The density and volume per atom of crystals of space group P-4m2 that contain oxygen

For 9 crystals of space group P-4m2 that contain oxygen we list here the density and volume per atom, which were obtained from calculations with r2SCAN, carried out in the unnamed plane-wave code. Of the quantities in the table, only the mean atomic mass is not a calculated result, being given by the formula of each crystal.

```
crystal  density (g/cm³)  mean atomic mass (u)  volume per atom (Å³)
HfSnO4              8.84                  60.2                  11.3
ZnHgO2              8.61                  74.5                  14.4
MgHgO2              7.38                  64.2                  14.5
HfSiO4              7.30                  45.1                  10.3
ZrSnO4              6.63                  45.7                  11.4
Cd2TeO              6.41                  92.1                  23.9
Cd2SeO              6.14                  79.9                  21.6
Cd2SO               5.58                  68.2                  20.3
Mg2SO               2.43                  24.2                  16.5
```

The highest density in the table belongs to HfSnO4 and the lowest to Mg2SO, the two values being 8.84 g/cm³ and 2.43 g/cm³. The volume per atom broadly moves against the density, so that crystals whose density is higher tend to have a volume per atom that is smaller.

The tendency does not hold everywhere. Compared with Mg2SO, Cd2TeO has the higher density (6.41 g/cm³ against 2.43 g/cm³) but a volume per atom that is larger, 23.9 Å³ against 16.5 Å³. Density is the ratio of mean atomic mass to volume per atom, and in the comparison of Cd2TeO with Mg2SO the numerator decides the matter. The atoms of Cd2TeO weigh 92.1 u on average, against 24.2 u for Mg2SO, which more than offsets the larger volume per atom of Cd2TeO. The comparison of ZnHgO2 with HfSiO4 also runs against the trend. With a density of 8.61 g/cm³, ZnHgO2 exceeds the 7.30 g/cm³ of HfSiO4 and thus has the higher density, but its volume per atom (14.4 Å³) is larger than the value of 10.3 Å³ obtained for HfSiO4. The greater density of ZnHgO2 may seem surprising, given that its atoms occupy more room than those of HfSiO4. The explanation lies wholly in the mean atomic mass, which is 74.5 u for ZnHgO2 and only 45.1 u for HfSiO4, and density is simply this mass divided by the volume per atom. Where a single element is replaced by the next one down its group, the density rises each time, as the series Cd2SO 5.58 g/cm³, Cd2SeO 6.14 g/cm³, Cd2TeO 6.41 g/cm³ shows.